Computed lattice parameter c and density of states near the Fermi level of crystals of space group I-4

We calculated the lattice parameter c and density of states near the Fermi level of 8 crystals of space group I-4. The method was PBEsol, and the program was GPAW. The results fill the table below.

```
crystal       c (Å)  DOS within 0.2 eV of the Fermi level (states/eV per atom)
In2CuTe4    12.0218                                                      0.511
MgSi2GeN4    7.8133                                                      0.083
NiCu2PbS4   10.4826                                                      0.691
ZnSi2GeP4    9.4381                                                      0.253
CdNiCl4      8.0051                                                      0.843
GaIn2SbAs4  12.3370                                                      0.281
Al2InAgTe4   8.7171                                                      0.087
Si2GeSnP4    7.7861                                                      0.358
```

Does the lattice parameter c follow the density of states near the Fermi level here? Not in any clear way. 3 crystals in the table contain germanium. Their mean density of states near the Fermi level is 0.231 states/eV per atom. For the rest, it is 0.483 states/eV per atom.

Whether all of these crystals can be made is a separate question. These calculations do not answer it. Some of the crystals are known only on paper.